### Density and volume per atom in crystals that contain strontium from calculations

This table lists the density and volume per atom of 9 crystals that contain strontium. The values were calculated with PBEsol in the unnamed plane-wave code.

```
crystal,structure,density (g/cm³),volume per atom (Å³)
SrMnOsO4,I4mm,7.5,12.61
Sr2ZrTaO6,I4/m,6.8,13.32
Sr3Bi2O8,R-3m,6.2,16.67
SrZn3Cu2,P6/mmm,6.8,16.80
Sr2MgReS6,I4/m,4.6,20.95
SrRuSe3,Imma,6.5,21.82
SrGeSn,P-6m2,5.4,28.52
BaSrAsCl,P4/mmm,4.4,31.56
Sr3Si2Sb4,C2/c,4.7,31.57
```

- The columns for density and volume per atom show a trend. The volume per atom mostly decreases as the density increases.
- One exception can be seen when SrGeSn is compared with Sr2MgReS6. SrGeSn has the higher density, 5.4 g/cm³ against 4.6 g/cm³. But its volume per atom is larger, 28.52 Å³ against 20.95 Å³.
- A larger volume per atom would make SrGeSn less dense. Its atoms, however, are heavier on average than those of Sr2MgReS6. The values are 93 u and 58 u. Because density is mean atomic mass divided by volume per atom, SrGeSn ends up denser.

Not every crystal here has been made. Some exist only on paper. The calculations do not tell us which ones can be made.